Films that contain magnesium and their work function and density of states near the Fermi level

Listed here are 6 films that contain magnesium with their work function and density of states near the Fermi level, calculated with vdW-DF-C09 in SIESTA 5.4.2. Structural relaxation had been done with PBEsol before these calculations.

| crystal | crystal structure | film | work function (eV) | DOS within 0.2 eV of the Fermi level (states/eV per atom) |
|---|---|---|---|---|
| Mg2AgHg3(001) | – | 14 Å, Ag at the surface | 3.91 | 0.4 |
| Mg2CdHg3(001) | – | 14 Å, Cd at the surface | 3.73 | 0.4 |
| MgHg2(001) | – | 14 Å, Hg at the surface | 3.37 | 0.4 |
| CaMgSi(11-20) | P-6m2 | 6.9 Å | 3.22 | 0.7 |
| Sr5Mg(10-10) | R32 | 6.0 Å | 1.12 | 0.8 |
| Mg2Hg3Pb(001) | – | 14 Å, Pb at the surface | 3.57 | 0.3 |

In general, a higher density of states near the Fermi level goes with a smaller work function, with some exceptions. Compare Mg2AgHg3(001) and Mg2Hg3Pb(001). The density of states near the Fermi level is 0.4 states/eV per atom for Mg2AgHg3(001) and 0.3 states/eV per atom for Mg2Hg3Pb(001). The work function of Mg2AgHg3(001), 3.91 eV, is nevertheless larger than that of Mg2Hg3Pb(001), 3.57 eV.